The table below lists the minimum direct gap and effective hole mass I have calculated so far for 8 crystals that contain lutetium, using PBE in CP2K 2026.2. The mean atomic mass column is taken from the formulas and not from any of the runs.

\begin{tabular}{lrrrr}
\hline
crystal & structure & mean atomic mass (u) & minimum direct gap (eV) & hole mass (mₑ) \\
\hline
K2LaLuTe4 & C2/m & 112.8 & 1.47 & 0.4 \\
RbLuS2 & R-3m & 81.1 & 3.02 & 0.5 \\
CsLuS2 & R-3m & 93.0 & 2.84 & 0.5 \\
LuAlGa2S6 & R3 & 53.4 & 1.24 & 1.2 \\
LuScTa2O8 & C2 & 59.2 & 3.91 & 2.1 \\
LuScTa2O8 & Imm2 & 59.2 & 3.38 & 2.3 \\
LuAl3O6 & R3 & 35.2 & 4.98 & 2.4 \\
LuYTa2O8 & P2 & 62.8 & 4.41 & 2.5 \\
\hline
\end{tabular}

On the whole, a larger minimum direct gap is mostly found in the crystals whose effective hole mass is larger. I note an exception in LuAlGa2S6 compared with RbLuS2: its effective hole mass is larger (1.2 mₑ versus 0.5 mₑ), while its minimum direct gap is smaller (1.24 eV versus 3.02 eV). I find the largest minimum direct gap for LuAl3O6, at 4.98 eV, and the smallest minimum direct gap for LuAlGa2S6, at 1.24 eV. The mean minimum direct gap differs between the two groups, at 4.17 eV for the 4 crystals that contain oxygen and 2.14 eV for all others.